# Calculated values of mean nearest-neighbour distance and formation energy for crystals that contain selenium

The mean nearest-neighbour distance and formation energy shown in the table for 13 crystals that contain selenium are not measured but computed, using PBE+D3(BJ) as implemented in VASP 6.6.1. Mean atomic mass is included for comparison, but it comes from the formula and not from the calculations.

| crystal | structure | mean atomic mass (u) | mean nearest-neighbour distance (Å) | formation energy (eV/atom) |
|---|---|---|---|---|
| TiSeS | P-6m2 | 53 | 2.4792 | −1.1248 |
| Ga2Cu2Se3S | P3m1 | 67 | 2.3854 | −0.1765 |
| HfGeSeS3 | P3m1 | 71 | 2.5041 | −0.9007 |
| YTaSe3S3 | Pm | 75 | 2.4794 | −0.9892 |
| SnSeS | C2/m | 77 | 2.6289 | −0.4409 |
| Sn3Se4S2 | C2/m | 82 | 2.6486 | −0.4190 |
| V2Pt2Se7S | P3m1 | 90 | 2.4913 | −0.5014 |
| Ga3In9Te5Se6S | P31m | 99 | 2.6613 | −0.3691 |
| Sb2As2Te3Se3 | Pm | 101 | 2.6774 | −0.0794 |
| WMo3Te4Se4 | P3m1 | 108 | 2.6124 | −0.4080 |
| In2SbAsTe5Se | Pm | 114 | 2.8899 | −0.1832 |
| Bi4Se3S3 | C2/m | 117 | 2.8127 | −0.4294 |
| WMoTe3Se | P3m1 | 124 | 2.6602 | −0.2710 |

On the whole, the mean nearest-neighbour distance and the mean atomic mass rise together: where the mean nearest-neighbour distance is larger, the mean atomic mass is mostly higher too, with some exceptions. Compare SnSeS with V2Pt2Se7S: SnSeS has the larger mean nearest-neighbour distance, 2.6289 Å against 2.4913 Å, while its mean atomic mass of 77 u is lower than the 90 u of V2Pt2Se7S. A further exception is Sn3Se4S2: its mean nearest-neighbour distance of 2.6486 Å is larger than the 2.6124 Å of WMo3Te4Se4, yet its mean atomic mass, 82 u, is lower than that of WMo3Te4Se4, 108 u. A close similarity in mean nearest-neighbour distance does not guarantee one in mean atomic mass. TiSeS (2.4792 Å) and V2Pt2Se7S (2.4913 Å) are a case in point, with a mean atomic mass of 53 u and 90 u. Of all the crystals in the table, In2SbAsTe5Se has the largest mean nearest-neighbour distance, at 2.8899 Å, whereas Ga2Cu2Se3S has the smallest mean nearest-neighbour distance, at 2.3854 Å.